## Crystals that contain iron: maximum atomic spin moment and band gap on the k-point mesh

We calculated the maximum atomic spin moment and band gap on the k-point mesh of 9 crystals that contain iron. The method was PBE+U, and the program was VASP 6.6.1. Zero stands for any gap under 0.1 eV.

```
crystal              max. spin moment of an atom (μB)  gap on the k-point mesh (eV)
Cs3FeF5 (P4/mbm)                                 3.77                           3.8
SrMgFeF6 (P-31c)                                 3.78                           3.7
RbKFeF4 (P4/mmm)                                 3.77                           3.3
Fe3PO7 (R3m)                                     4.26                           2.7
GaFe2AsO6 (R3)                                   4.25                           1.6
MnFeHgO4 (Pc)                                    4.26                           0.9
Eu3MnFeC6 (P6_3/m)                               6.70                           0.0
Eu6TlFeNi (Immm)                                 6.85                           0.0
Li2Gd2Fe5Cu3 (Pmmm)                              7.11                           0.0
```

Splitting the table helps here. The 3 crystals that contain fluorine average 3.77 μB in maximum atomic spin moment, and the rest average 5.57 μB. In this table, the maximum atomic spin moment mostly falls as the band gap on the k-point mesh rises. A few crystals may depart from this. The trend does not hold for SrMgFeF6 and RbKFeF4. SrMgFeF6 has a larger band gap on the k-point mesh than RbKFeF4 (3.7 eV and 3.3 eV). Its maximum atomic spin moment of 3.78 μB is still larger than the 3.77 μB of RbKFeF4.